**The effective electron mass, effective hole mass and band gap of crystals of three elements**

For 11 crystals of three elements, the table gives the effective electron mass, effective hole mass and band gap as PBE+SOC calculations in GPAW 26.7.0 yield them. The structures we use had previously been relaxed with a different method, PBEsol. We derive the mean atomic mass from the formula rather than from the calculations.

```
crystal      structure  mean atomic mass (u)  electron mass (mₑ)  hole mass (mₑ)  band gap (eV)
TiPtGe    half-Heusler                   105               0.525            0.65          0.675
Al2AsP             R3m                    40               0.322            0.30          1.283
AlGa2As3            Cm                    65               0.056            0.11          0.743
Ga2AsP             R3m                    61               0.094            0.14          0.975
CsAuSe            Cmcm                   136               0.410            0.79          1.626
ZrSnC2           P-4m2                    58               0.313            0.56          0.389
Zn3Te2Se          P3m1                    88               0.084            0.14          0.371
Cu4BrCl3          P3m1                    55               0.209            0.76          0.635
Zr2SN2        P6_3/mmc                    49               0.430            0.46          0.610
Al3SbAs2          P3m1                    59               0.102            0.21          0.493
Hf2SN2        P6_3/mmc                    83               0.449            0.43          0.858
```

- AlGa2As3 has the smallest effective electron mass of the set and TiPtGe the largest, with 0.056 mₑ and 0.525 mₑ.
- Crystals with a larger effective hole mass tend to have a larger effective electron mass as well.
- Compare Cu4BrCl3 with Hf2SN2: the effective hole mass of Cu4BrCl3, 0.76 mₑ, exceeds that of Hf2SN2, 0.43 mₑ, yet the effective electron mass of Cu4BrCl3, 0.209 mₑ, is smaller than the 0.449 mₑ of Hf2SN2.
- The 4 crystals that contain arsenic have a mean effective electron mass of 0.143 mₑ, the others one of 0.346 mₑ.